Results for crystals of space group R3m: c-axis lattice thermal conductivity at 300 K and band gap

Using the unnamed code, the c-axis lattice thermal conductivity at 300 K and band gap of 6 crystals of space group R3m were calculated with PBEsol. The results are tabulated below. The mean atomic mass is derived from the chemical formula rather than from the calculations. With PBEsol, band gaps are usually obtained smaller than measured.

```
crystal	c-axis lattice thermal conductivity at 300 K (W/(m K))	band gap (eV)	mean atomic mass (u)
Ga3B2Sb5	11.01	0.00	83.96
Cd4HgTe3Se2	1.32	0.00	119.10
Zn2TeS	9.18	0.28	72.60
B5SbAs3P	86.81	0.37	43.16
Al7Sb6As	21.80	0.43	71.03
Zn3CdSeS3	11.73	1.43	60.46
```

Where the band gap is larger, the mean atomic mass is usually lower. One exception is given by Al7Sb6As and B5SbAs3P, with values of band gap of 0.43 eV and 0.37 eV and values of mean atomic mass of 71.03 u and 43.16 u. Here the crystal with the larger band gap, Al7Sb6As, has the higher mean atomic mass.